We start from a table of 16 point defects in crystals that contain tellurium. The columns give the defect formation energy and maximum shift of a host atom, which were obtained from SevenNet-0 calculations run in SevenNet 0.13.0.

```json
[
  {"crystal": "ZnCd5Te3Se3", "crystal structure": "Cm", "defect": "Se vacancy (site 2 of 3), cell of 35 atoms", "defect formation energy (eV)": 2.5, "max. shift of a host atom (Å)": 0.963},
  {"crystal": "HfTiTe4", "crystal structure": "–", "defect": "Te vacancy (next to 2 Hf and 1 Ti), sheet, cell of 35 atoms", "defect formation energy (eV)": 1.6, "max. shift of a host atom (Å)": 0.500},
  {"crystal": "PtTe2", "crystal structure": "CdI2 type", "defect": "Pt-on-Te antisite, cell of 27 atoms", "defect formation energy (eV)": 0.2, "max. shift of a host atom (Å)": 0.486},
  {"crystal": "Sc3BiTe3Se2S", "crystal structure": "–", "defect": "Se vacancy (next to 2 Bi and 4 Sc), sheet, cell of 19 atoms", "defect formation energy (eV)": 2.1, "max. shift of a host atom (Å)": 0.426},
  {"crystal": "PdTeSe", "crystal structure": "P3m1", "defect": "H interstitial, cell of 28 atoms", "defect formation energy (eV)": 0.4, "max. shift of a host atom (Å)": 0.388},
  {"crystal": "ZnCd2Te3", "crystal structure": "P3m1", "defect": "Zn vacancy (site 2 of 2), cell of 35 atoms", "defect formation energy (eV)": 1.6, "max. shift of a host atom (Å)": 0.337},
  {"crystal": "Y4Te4SeS", "crystal structure": "Imm2", "defect": "Se-on-Te antisite (5-fold site), cell of 30 atoms", "defect formation energy (eV)": -0.4, "max. shift of a host atom (Å)": 0.326},
  {"crystal": "BiSb3Te3S3", "crystal structure": "–", "defect": "S vacancy (next to 2 Bi and 1 Sb), sheet, cell of 19 atoms", "defect formation energy (eV)": 1.0, "max. shift of a host atom (Å)": 0.306},
  {"crystal": "TaTeS", "crystal structure": "F-43m", "defect": "Ta interstitial, cell of 25 atoms", "defect formation energy (eV)": -0.3, "max. shift of a host atom (Å)": 0.237},
  {"crystal": "BiSbTe2S", "crystal structure": "–", "defect": "Sb-on-Te antisite (next to 1 Bi and 2 Sb), sheet, cell of 20 atoms", "defect formation energy (eV)": 0.8, "max. shift of a host atom (Å)": 0.183},
  {"crystal": "ZnCdTeSe", "crystal structure": "Cm", "defect": "Zn-on-Cd antisite (site 2 of 3), cell of 24 atoms", "defect formation energy (eV)": 0.0, "max. shift of a host atom (Å)": 0.175},
  {"crystal": "Cd3Hg3Te4Se2", "crystal structure": "P3m1", "defect": "Hg vacancy (site 2 of 3), cell of 35 atoms", "defect formation energy (eV)": 1.3, "max. shift of a host atom (Å)": 0.171},
  {"crystal": "GeSb2Te4", "crystal structure": "–", "defect": "Sb-on-Te antisite (next to 3 Ge and 3 Sb), sheet, cell of 28 atoms", "defect formation energy (eV)": 0.4, "max. shift of a host atom (Å)": 0.125},
  {"crystal": "GaGeTe", "crystal structure": "–", "defect": "Ge-on-Te antisite, sheet, cell of 24 atoms", "defect formation energy (eV)": 1.5, "max. shift of a host atom (Å)": 0.108},
  {"crystal": "LaYTe6", "crystal structure": "–", "defect": "Te vacancy (next to 2 La and 4 Te), sheet, cell of 31 atoms", "defect formation energy (eV)": 0.5, "max. shift of a host atom (Å)": 0.052},
  {"crystal": "EuPbTe2", "crystal structure": "R-3m", "defect": "Pb-on-Eu antisite, cell of 28 atoms", "defect formation energy (eV)": 2.5, "max. shift of a host atom (Å)": 0.019}
]
```

In this set of crystals, knowing the maximum shift of a host atom tells us little about the defect formation energy. Of all the crystals listed, the Se vacancy in ZnCd5Te3Se3 has the largest maximum shift of a host atom, 0.963 Å, while the Pb-on-Eu antisite in EuPbTe2 has the smallest, 0.019 Å. These are neutral defects, and the energies count atoms as exchanged with the pure elements.